Table of band gaps for crystals of three elements

The data set covers 7 crystals of three elements. Their band gaps are computed values, from TASK calculations run in GPAW. Geometry relaxation was done separately with PBEsol, and the resulting structures were used as they stood. Mean atomic mass depends only on the formula, so it is listed as given rather than computed.

```
crystal   structure  mean atomic mass (u)  band gap (eV)
Mg2SO        P4/mmm                 24.17            5.5
KZnP       P6_3/mmc                 45.15            2.1
SrMg2Sb2      P-3m1                 75.95            2.1
Cs2TeI6       Fm-3m                128.31            1.9
RbMnSb       P4/nmm                 87.39            1.8
Cs2PtI6       Fm-3m                135.81            1.0
CaHfN2     I4_1/amd                 61.65            1.0
```

On the whole, band gap and mean atomic mass move in opposite directions: where the band gap is larger, the mean atomic mass tends to be lower. The trend does not hold for Cs2TeI6 and CaHfN2. Although Cs2TeI6 has the larger band gap of the two (1.9 eV versus 1.0 eV), its mean atomic mass of 128.31 u is higher than that of CaHfN2 (61.65 u).